## Table of computed formation energy and volume per atom for crystals of space group P4/mmm

Below we give the formation energy and volume per atom for 12 crystals of space group P4/mmm, as calculated with SevenNet-0 in SevenNet 0.13.0. The mean atomic mass does not come from the calculations but follows directly from the formula.

| crystal | formation energy (eV/atom) | volume per atom (Å³) | mean atomic mass (u) |
|---|---|---|---|
| Cd2Sn2TeSe3 | -0.420 | 26.88 | 103.34 |
| Y2In8Co | -0.331 | 23.65 | 105.03 |
| AgRu | 0.603 | 15.64 | 104.47 |
| Sr2ZrPbO6 | -2.434 | 15.22 | 56.97 |
| NiPt6Si | -0.213 | 14.69 | 157.16 |
| NiSiGe | -0.305 | 14.52 | 53.14 |
| MnGa | -0.154 | 13.47 | 62.33 |
| BaSr2Ru3O9 | -1.765 | 12.89 | 50.65 |
| Ba2CaTi3O9 | -3.124 | 12.68 | 40.16 |
| LiAgO | -0.936 | 12.31 | 43.60 |
| HfSnO4 | -2.451 | 11.23 | 60.20 |
| ScTiN2 | -1.868 | 10.46 | 30.21 |

Cd2Sn2TeSe3 has the largest volume per atom in the table (26.88 Å³), and ScTiN2 has the smallest volume per atom (10.46 Å³). The mean atomic mass and the volume per atom follow a common trend: where the mean atomic mass is higher, the volume per atom is usually larger too. NiPt6Si and Cd2Sn2TeSe3 illustrate a departure: the mean atomic mass is 157.16 u for NiPt6Si and 103.34 u for Cd2Sn2TeSe3, but the volume per atom of NiPt6Si (14.69 Å³) is smaller than that of Cd2Sn2TeSe3 (26.88 Å³). HfSnO4 and BaSr2Ru3O9 form another exception. HfSnO4 has the higher mean atomic mass (60.20 u versus 50.65 u), yet its volume per atom is smaller (11.23 Å³ versus 12.89 Å³).